# Crystals of two elements and their calculated minimum direct gaps

The following table presents calculated values of the minimum direct gaps for 9 crystals of two elements. The calculations were performed in GPAW 26.7.0 with TASK. The crystal structures used in these calculations had previously been relaxed with LDA. Unlike the other columns, the mean atomic mass is not calculated but is determined by the formula alone.

\begin{tabular}{lrr}
\hline
crystal & mean atomic mass (u) & minimum direct gap (eV) \\
\hline
CaF2 (fluorite) & 26 & 10.6 \\
TiO2 (I4\_1/amd) & 27 & 3.4 \\
Ga2O3 (R-3c) & 37 & 5.0 \\
ZrO2 (I4\_1/amd) & 41 & 5.4 \\
CdF2 (fluorite) & 50 & 5.9 \\
HfO2 (I4\_1/amd) & 70 & 6.2 \\
AgCl (rock salt) & 72 & 4.9 \\
PbF2 (fluorite) & 82 & 6.4 \\
GaSb (zinc blende) & 96 & 1.1 \\
\hline
\end{tabular}

For the crystals considered here, the minimum direct gap and the mean atomic mass vary largely independently of each other. Among these crystals, the minimum direct gap is largest for CaF2 (10.6 eV) and smallest for GaSb (1.1 eV).